## Maximum atomic spin moment and formation energy of crystals of space group Cmmm

The maximum atomic spin moment and formation energy given here for 10 crystals of space group Cmmm were obtained by calculation, using r2SCAN as implemented in VASP.

```
crystal,max. spin moment of an atom (μB),formation energy (eV/atom)
La3Sc2TiO9,0.5,-3.64
Hf3VO8,1.0,-3.54
ZrHf2VO8,1.0,-3.50
HfTi2MoO8,1.5,-3.13
Sr4TiRuO8,1.4,-2.90
Ca4TiRuO8,1.4,-2.88
Ba4TiRuO8,1.4,-2.84
Sr4WMoO8,1.9,-2.77
Al4CoPtRh2,1.2,-0.99
GaFe5,2.8,-0.07
```

The maximum atomic spin moment ranges from 0.5 μB for La3Sc2TiO9 to 2.8 μB for GaFe5. The maximum atomic spin moment and the formation energy tend to go together in this table: a larger maximum atomic spin moment usually comes with a higher formation energy. HfTi2MoO8 and Al4CoPtRh2 go against this tendency. The maximum atomic spin moment of HfTi2MoO8 (1.5 μB) is larger than that of Al4CoPtRh2 (1.2 μB), yet its formation energy (−3.13 eV/atom) is lower than the formation energy of Al4CoPtRh2 (−0.99 eV/atom).